**Table of volume per atom and maximum atomic spin moment for crystals of space group Ibam that contain phosphorus**

For 9 crystals of space group Ibam that contain phosphorus, the volume per atom and maximum atomic spin moment were calculated with PBE, using VASP 6.6.1, and are given below.

```
crystal      volume per atom (Å³)  max. spin moment of an atom (μB)
Na3MnP2                     21.68                               2.7
Na3VP2                      21.77                               0.2
Cs2VP2                      34.80                               1.1
Ba2Ni3P4                    18.73                               0.0
Lu2Cr4Si3P2                 14.09                               0.8
K2LiCoP2                    21.82                               0.0
Sr2Mn3P4                    18.82                               1.8
Ba2Cr2CuP4                  21.75                               0.0
Ba2Ni3As2P2                 20.14                               0.0
```

Of the crystals in the table, Cs2VP2 had the largest volume per atom, at 34.80 Å³, and Lu2Cr4Si3P2 the smallest, at 14.09 Å³. The volumes per atom did not follow the maximum atomic spin moments in any clear way.